# Table of electron affinity and minimum direct gap, films with (0001) faces that contain oxygen

Calculated electron affinity and minimum direct gap for 9 films with (0001) faces that contain oxygen follow. Method: PBEsol, program: GPAW 26.7.0. These calculations start from structures relaxed with PBE.

| crystal | crystal structure | film | electron affinity (eV) | minimum direct gap (eV) |
|---|---|---|---|---|
| GeO2(0001) | P3_221 | 9.6 Å | 4.84 | 3.53 |
| SiO2(0001) | P3_121 | 9.2 Å | 4.78 | 3.65 |
| GaInO3(0001) | R-3 | 19.1 Å | 4.75 | 1.51 |
| Si2SO3(0001) | – | 7 Å, S at the surface | 4.36 | 2.76 |
| Si2SeO3(0001) | – | 7 Å, Se at the surface | 4.14 | 2.30 |
| AlGaO3(0001) | R-3 | 17.9 Å | 2.98 | 3.56 |
| MgGeO3(0001) | R-3 | 13.9 Å | 2.22 | 3.73 |
| Al2O3(0001) | R-3c | 8.7 Å | 1.90 | 4.78 |
| MgSiO3(0001) | R-3 | 13.7 Å | 0.98 | 4.32 |

Minimum direct gap and electron affinity tend to move in opposite directions: where minimum direct gap is larger, electron affinity is usually smaller. Compare SiO2(0001) and Si2SeO3(0001): minimum direct gap is 3.65 eV and 2.30 eV, electron affinity is 4.78 eV and 4.14 eV. So SiO2(0001) has the larger minimum direct gap but the larger electron affinity.